### Calculated density, mean nearest-neighbour distance and density of states near the Fermi level for crystals of space group P3m1 that contain nitrogen

For 7 crystals of space group P3m1 that contain nitrogen, density, mean nearest-neighbour distance and density of states near the Fermi level were calculated with AM05, using SIESTA. The results are collected below.

<table>
<tr><th>crystal</th><th>density (g/cm³)</th><th>mean nearest-neighbour distance (Å)</th><th>DOS within 0.2 eV of the Fermi level (states/eV per atom)</th></tr>
<tr><td>Ni2NCl</td><td>5.47</td><td>1.91</td><td>0.803</td></tr>
<tr><td>Ta3NbN2</td><td>13.90</td><td>2.15</td><td>0.387</td></tr>
<tr><td>Ta3VN2</td><td>13.78</td><td>2.11</td><td>0.448</td></tr>
<tr><td>TaNbN</td><td>11.99</td><td>2.15</td><td>0.385</td></tr>
<tr><td>Ga2SbN</td><td>5.95</td><td>2.16</td><td>0.343</td></tr>
<tr><td>HfTiNb2C2N2</td><td>8.97</td><td>2.19</td><td>0.229</td></tr>
<tr><td>TiTa3N2</td><td>13.30</td><td>2.14</td><td>0.410</td></tr>
</table>

Mean nearest-neighbour distance and density of states near the Fermi level mostly change in opposite directions, with larger mean nearest-neighbour distances going along with lower densities of states near the Fermi level.